## Computed elastic constant C11, density, c-axis product of resistivity and mean free path and bulk modulus of crystals of space group P3m1

Below are the elastic constant C11, density, c-axis product of resistivity and mean free path and bulk modulus of 7 crystals of space group P3m1. All values were calculated with PBE using VASP.

| crystal | C11 (GPa) | density (g/cm³) | c-axis product of resistivity and mean free path (×10⁻¹⁶ Ω m²) | bulk modulus (GPa) |
|---|---|---|---|---|
| TiWC | 448 | 10.674 | 38.627 | 241.44 |
| Al3NiPt | 228 | 7.340 | 23.701 | 140.37 |
| ZrWN | 398 | 11.335 | 12.781 | 230.70 |
| AlCoAg | 180 | 7.386 | 11.854 | 114.49 |
| AlMoN2 | 273 | 5.529 | 9.171 | 206.88 |
| AlNiCu | 203 | 6.571 | 8.461 | 132.81 |
| NbSiC2 | 339 | 4.859 | 8.207 | 193.99 |

The table shows a tendency for a larger c-axis product of resistivity and mean free path to go along with a higher density. Against the tendency, TiWC has a larger c-axis product of resistivity and mean free path than ZrWN (38.627 ×10⁻¹⁶ Ω m² against 12.781 ×10⁻¹⁶ Ω m²) and still a density that is lower, 10.674 g/cm³ against 11.335 g/cm³. C-axis product of resistivity and mean free path ranges from 8.207 ×10⁻¹⁶ Ω m² for NbSiC2 to 38.627 ×10⁻¹⁶ Ω m² for TiWC.